### Ionisation energy, band gap and electron affinity across films with (0001) faces that contain silicon

This table holds calculated values of ionisation energy, band gap and electron affinity for 9 films with (0001) faces that contain silicon. The calculations used PBE and were run in GPAW. The crystal structures had been relaxed with PBEsol before these calculations.

```
crystal,crystal structure,film,ionisation energy (eV),band gap (eV),electron affinity (eV)
Si2SO3(0001),–,"7 Å, S at the surface",6.841,3.068,3.773
Si5Se2O8(0001),–,"9 Å, Se at the surface",6.445,2.438,4.008
Si15P2N18(0001),–,"7 Å, P at the surface",5.573,1.373,4.199
Si2SeO3(0001),–,"7 Å, Se at the surface",6.118,2.533,3.584
Si3N4(0001),–,"7 Å, N at the surface",5.565,1.837,3.728
SiO2(0001),–,"7 Å, O at the surface",8.260,3.811,4.449
Si(0001),P6_3/mmc,"12.6 Å, H-capped",4.451,0.828,3.623
Si15Sb2N18(0001),–,"7 Å, Sb at the surface",5.006,1.533,3.474
Si15As2N18(0001),–,"7 Å, As at the surface",5.131,1.202,3.929
```

The ionisation energy and the band gap tend to move together. Where the ionisation energy is higher, the band gap is mostly larger too. Compare Si5Se2O8(0001) and Si2SeO3(0001): the ionisation energy is 6.445 eV for Si5Se2O8(0001) and 6.118 eV for Si2SeO3(0001), while the band gap is 2.438 eV and 2.533 eV. Against the tendency, the band gap of Si5Se2O8(0001) is smaller.

The band gap is largest for SiO2(0001) at 3.811 eV and smallest for Si(0001) at 0.828 eV. The mean band gap is 2.962 eV for the 4 crystals that contain oxygen and 1.355 eV for the remaining ones.